## On the ionisation energy and electron affinity of films that contain magnesium

The table lists the ionisation energy and electron affinity of 15 films that contain magnesium, calculated with HSE03 in VASP 6.6.1. Before these calculations, the crystal structures were relaxed with PBEsol.

```
crystal          crystal structure                    film  ionisation energy (eV)  electron affinity (eV)
Mg2BrCl3(11-20)              P-6m2                   8.6 Å                    7.36                     3.2
MgTiO3(0001)                     –  9 Å, Mg at the surface                    6.92                     1.9
MgZn3O4(11-20)                P3m1                   8.1 Å                    6.82                     3.8
MgZnO2(11-20)                 P3m1                   9.8 Å                    6.73                     3.2
MgTi2GeO6(0001)                  –  9 Å, Ge at the surface                    6.69                     3.4
Mg4CdS5(100)                 I-4m2                   6.0 Å                    6.51                     3.1
MgTi2SnO6(0001)                  –  9 Å, Sn at the surface                    6.36                     2.6
MgO(001)                 rock salt                  12.6 Å                    6.19                     1.4
MgHg2SeS2(100)               I-4m2                   8.4 Å                    6.07                     4.3
MgZnHgTe3(100)                Imm2                  11.2 Å                    5.56                     3.8
MgGeN2(100)                 Pna2_1                  13.8 Å                    5.49                     3.1
Mg2SeS(11-20)                 R-3m                   9.4 Å                    5.30                     3.5
Mg3Bi2(11-20)                P-3m1                   4.7 Å                    4.70                     3.4
YbMg2Sb2(0001)               P-3m1                  14.8 Å                    4.09                     2.6
SrMgTi2O6(0001)                  –  9 Å, Sr at the surface                    3.99                     0.8
```

Of all entries, the ionisation energy was highest for Mg2BrCl3(11-20) (7.36 eV) and lowest for SrMgTi2O6(0001) (3.99 eV). No clear relation between ionisation energy and electron affinity showed up in this table. With almost equal ionisation energy (6.92 eV for MgTiO3(0001), 6.82 eV for MgZn3O4(11-20)), the two differed clearly in electron affinity, at 1.9 eV and 3.8 eV.